The values of density and density of states near the Fermi level shown here for 9 crystals of three elements were obtained from calculations with SCAN, run in GPAW 26.7.0. The mean atomic mass in the table comes from the formula of each crystal rather than from the calculations.

| crystal | structure | density (g/cm³) | DOS within 0.2 eV of the Fermi level (states/eV per atom) | mean atomic mass (u) |
|---|---|---|---|---|
| TaNbCo6 | P4/mmm | 11.253 | 0.6 | 78.43 |
| Ti2CuAg | P4mm | 7.226 | 0.6 | 66.79 |
| AlMoGe | P3_212 | 7.332 | 0.6 | 65.19 |
| Ti2CuAu | P4mm | 9.636 | 0.5 | 89.06 |
| Al3CoCu2 | Fmm2 | 5.617 | 0.4 | 44.50 |
| AlInCu | half-Heusler | 6.373 | 0.3 | 68.45 |
| Au2GeS3 | Imm2 | 6.926 | 0.2 | 93.79 |
| Al4CuMo | I4/mmm | 4.274 | 0.2 | 44.57 |
| CsCdH3 | cubic perovskite | 5.249 | 0.1 | 49.67 |

There is a general tendency for a higher density to go with a higher density of states near the Fermi level. The tendency does not hold for Ti2CuAu and Ti2CuAg. Although the density of Ti2CuAu is higher (9.636 g/cm³ compared with 7.226 g/cm³), its density of states near the Fermi level of 0.5 states/eV per atom is lower than the 0.6 states/eV per atom of Ti2CuAg.